For 15 crystals that contain oxygen, the minimum direct gaps were calculated with rev-vdW-DF2. The calculations were done in VASP 6.6.1. The table shows the results. The crystal structures had been relaxed with r2SCAN before these calculations. The mean atomic mass column was not calculated. It comes from the formula of each crystal.

| crystal | structure | mean atomic mass (u) | minimum direct gap (eV) |
|---|---|---|---|
| Sc2TaVO8 | I-4 | 37.5 | 2.49 |
| ZrHfGe2O6 | Pmm2 | 51.1 | 1.92 |
| BaCaHf2O6 | P4/mmm | 63.0 | 3.71 |
| Zn3SO2 | Cmc2_1 | 43.4 | 1.30 |
| GeSnO4 | Cmmm | 42.6 | 1.11 |
| In6WO12 | R-3 | 56.0 | 2.13 |
| YMg2TaO6 | P4/mmm | 41.4 | 0.56 |
| Mg2ScTaO6 | P4/mmm | 37.1 | 1.71 |
| Ta2O5 | Pmmn | 63.1 | 2.91 |
| ZrHfSn2O6 | Pmm2 | 60.3 | 2.00 |
| Nb2O5 | I4/mmm | 38.0 | 1.02 |
| ZrHfPb2O6 | Pmm2 | 78.0 | 2.46 |
| Na3LiNb4O12 | C2 | 32.0 | 3.80 |
| AlGaAu2O4 | R-3m | 69.3 | 1.84 |
| ZrO2 | Pca2_1 | 41.1 | 3.98 |

In this table, the minimum direct gap and the mean atomic mass are not clearly related. One element changes down its group in the series ZrHfGe2O6 1.92 eV, ZrHfSn2O6 2.00 eV, ZrHfPb2O6 2.46 eV. Along this series, the minimum direct gap grows at each step. The largest minimum direct gap in the table belongs to ZrO2 (3.98 eV). The smallest minimum direct gap belongs to YMg2TaO6 (0.56 eV).